For 9 crystals that contain copper, the formation energies were obtained from PBEsol calculations carried out in VASP 6.6.1, and the results are compiled below. The mean atomic mass column is determined by the formula of each crystal, not by the calculations.

\begin{tabular}{lrr}
\hline
crystal & mean atomic mass (u) & formation energy (eV/atom) \\
\hline
Al5Cu (Amm2) & 33.08 & 0.015 \\
Ti3NbCu2 (P4/mmm) & 60.60 & -0.012 \\
Cu3Au5 (I4/mmm) & 146.94 & -0.024 \\
NiCuTe2 (R-3m) & 94.36 & -0.065 \\
NiCu3Pt2 (Cm) & 106.58 & -0.098 \\
Li2TlCuS2 (P-6m2) & 57.65 & -0.302 \\
Zn2AlCuTe4 (Ama2) & 91.46 & -0.334 \\
ScCuSe2 (I-42d) & 66.61 & -0.937 \\
Mg6CuO7 (R-3m) & 22.95 & -2.462 \\
\hline
\end{tabular}

No clear relation between mean atomic mass and formation energy is apparent in this set. The highest formation energy is found for Al5Cu (0.015 eV/atom), the lowest for Mg6CuO7 (−2.462 eV/atom).